Volume per atom and density of crystals of the Cu3Au type that contain gold

The table lists the volume per atom and density of 6 crystals of the Cu3Au type that contain gold, calculated with SevenNet-l3i5 in SevenNet. The mean atomic mass follows from the formula alone and was not calculated.

\begin{tabular}{lrrr}
\hline
crystal & volume per atom (Å³) & mean atomic mass (u) & density (g/cm³) \\
\hline
ZnAu3 & 17.2 & 164.1 & 15.808 \\
MnAu3 & 16.8 & 161.5 & 15.926 \\
Cu3Au & 13.4 & 96.9 & 11.981 \\
Au3Pt & 17.3 & 196.5 & 18.820 \\
CuAu3 & 16.7 & 163.6 & 16.305 \\
AuPd3 & 16.1 & 129.1 & 13.345 \\
\hline
\end{tabular}

Of all entries, Au3Pt has the highest density (18.820 g/cm³) and Cu3Au the lowest density (11.981 g/cm³). On the whole, the mean atomic mass is higher where the density is higher. One exception is MnAu3 compared with ZnAu3: a higher density (15.926 g/cm³ against 15.808 g/cm³), but a lower mean atomic mass (161.5 u against 164.1 u).